The table gives the band gap, effective electron mass and mean nearest-neighbour distance calculated for 15 crystals that contain calcium. The calculations were performed with VASP at the revTPSS level. The values of the mean atomic mass follow from the formula of each crystal and are not computed quantities.

| crystal | band gap (eV) | electron mass (mₑ) | mean atomic mass (u) | mean nearest-neighbour distance (Å) |
|---|---|---|---|---|
| Ca2MgP2O8 (R-3m) | 4.96 | 0.449 | 22.65 | 1.696 |
| CaTiO3 (cubic perovskite) | 1.97 | 0.550 | 27.19 | 2.100 |
| Ca2NbAlO6 (Fm-3m) | 2.87 | 0.829 | 29.60 | 2.058 |
| Ca2GeO4 (I4/mmm) | 3.32 | 0.402 | 30.97 | 1.997 |
| CaZn2N2 (P-3m1) | 0.65 | 0.101 | 39.77 | 2.174 |
| CaSnO3 (cubic perovskite) | 1.65 | 0.206 | 41.36 | 2.196 |
| SrCaSn2O6 (Fm-3m) | 1.62 | 0.205 | 46.11 | 2.199 |
| CaZn2P2 (P-3m1) | 0.81 | 0.324 | 46.56 | 2.522 |
| Ca2PBr (P-6m2) | 1.50 | 0.304 | 47.76 | 2.883 |
| Ca2Ta2O7 (Fd-3m) | 2.36 | 0.710 | 50.37 | 2.063 |
| CaHfO3 (cubic perovskite) | 3.79 | 0.493 | 53.31 | 2.212 |
| CaZn2As2 (P-3m1) | 0.61 | 0.189 | 64.14 | 2.607 |
| CaMoPb2O6 (Fm-3m) | 1.74 | 0.704 | 64.64 | 2.156 |
| SrCaTeS (R3m) | 1.56 | 0.378 | 71.84 | 3.028 |
| CaCdAsBr (Pmm2) | 1.22 | 0.237 | 76.83 | 2.705 |

A larger mean nearest-neighbour distance is generally accompanied by a higher mean atomic mass, although the trend is not strict. Contrary to this tendency, CaZn2P2 has a larger mean nearest-neighbour distance than CaMoPb2O6 (2.522 Å against 2.156 Å), while its mean atomic mass is lower (46.56 u against 64.64 u). The smallest mean nearest-neighbour distance is obtained for Ca2MgP2O8, with 1.696 Å, and the largest for SrCaTeS, with 3.028 Å.